The volume per atom, lattice parameter b and density of crystals of space group I222 that contain selenium

In this section we look at 6 crystals of space group I222 that contain selenium, whose volume per atom, lattice parameter b and density were calculated with PBEsol in VASP and are given in the table below.

```
crystal	volume per atom (Å³)	b (Å)	density (g/cm³)
Li2VSe2	20.271	5.9845	3.6
BaTiAg2Se4	25.961	7.4889	5.7
TaNb3Se16I2	25.803	9.4602	5.8
GaInSe2	24.427	7.7377	5.8
BaAg2GeSe4	25.865	7.2228	6.0
BaAg2SnSe4	27.417	7.4318	6.0
```

The density does not appear to follow the lattice parameter b in any clear way across this table. The lattice parameter b ranges from 5.9845 Å for Li2VSe2 up to 9.4602 Å for TaNb3Se16I2. Whether all of these crystals can be made is not something calculations of this kind reveal, and some exist only on paper.